This table lists the band gaps of 10 crystals that contain tantalum, calculated with PBE0@PBE in GPAW 26.7.0. The crystal structures were relaxed with PBEsol before these calculations. The mean atomic mass is taken from the formula rather than from the calculations.

| crystal | structure | mean atomic mass (u) | band gap (eV) |
|---|---|---|---|
| K2TaNbO6 | Pm | 45 | 4.5 |
| K2TaNbO6 | Amm2 | 45 | 4.5 |
| YTaO4 | I-4m2 | 56 | 5.1 |
| TaNbSe5 | Pmm2 | 96 | 1.9 |
| Ta2O5 | I4/mmm | 63 | 4.1 |
| K2TaNbO6 | Fm-3m | 45 | 4.3 |
| TaAlSn2O6 | P4/mmm | 54 | 2.9 |
| Li4TaAlO6 | Amm2 | 28 | 5.8 |
| TaNbO5 | Cm | 51 | 4.7 |
| TaNO | C2/m | 70 | 4.2 |

The largest band gap in the table belongs to Li4TaAlO6, at 5.8 eV, and the smallest band gap belongs to TaNbSe5, at 1.9 eV. On the whole, a larger band gap goes along with a lower mean atomic mass in this table. YTaO4 and K2TaNbO6 (Fm-3m) go against the trend. With 5.1 eV against 4.3 eV, YTaO4 has the larger band gap, yet its mean atomic mass of 56 u is higher than the 45 u of K2TaNbO6 (Fm-3m).